### Computed Fermi velocity, density of states near the Fermi level and volume per atom for crystals of two elements

For 13 crystals of two elements, the Fermi velocity, density of states near the Fermi level and volume per atom given here were obtained from AM05 calculations carried out with ABINIT 10.8.3.

| crystal | structure | mean Fermi velocity (×10⁵ m/s) | DOS within 0.2 eV of the Fermi level (states/eV per atom) | volume per atom (Å³) |
|---|---|---|---|---|
| TiAl | CsCl type | 2.74 | 1.17 | 15.77 |
| TiAl | R-3m | 2.88 | 1.08 | 16.33 |
| NbAl | WC type | 4.86 | 0.68 | 16.85 |
| AgMo | Cmmm | 5.64 | 0.68 | 15.74 |
| AlW | WC type | 6.44 | 0.60 | 15.21 |
| TaAl | WC type | 5.97 | 0.48 | 16.75 |
| AlAg | CsCl type | 8.45 | 0.45 | 16.13 |
| AlNi | CsCl type | 7.30 | 0.42 | 11.77 |
| MoP | WC type | 6.37 | 0.38 | 14.07 |
| WP | WC type | 6.95 | 0.37 | 14.20 |
| NbB2 | P6/mmm | 8.43 | 0.33 | 9.06 |
| NbP | WC type | 3.16 | 0.25 | 15.50 |
| BN | WC type | 8.84 | 0.21 | 5.77 |

- Among the entries, NbAl has the largest volume per atom at 16.85 Å³, while BN has the smallest, at 5.77 Å³.
- In general, a larger volume per atom goes along with a higher density of states near the Fermi level in this set.
- The tendency does not hold for every pair. NbP has the larger volume per atom (15.50 Å³ against 11.77 Å³ for AlNi), yet its density of states near the Fermi level of 0.25 states/eV per atom is lower than that of AlNi, at 0.42 states/eV per atom.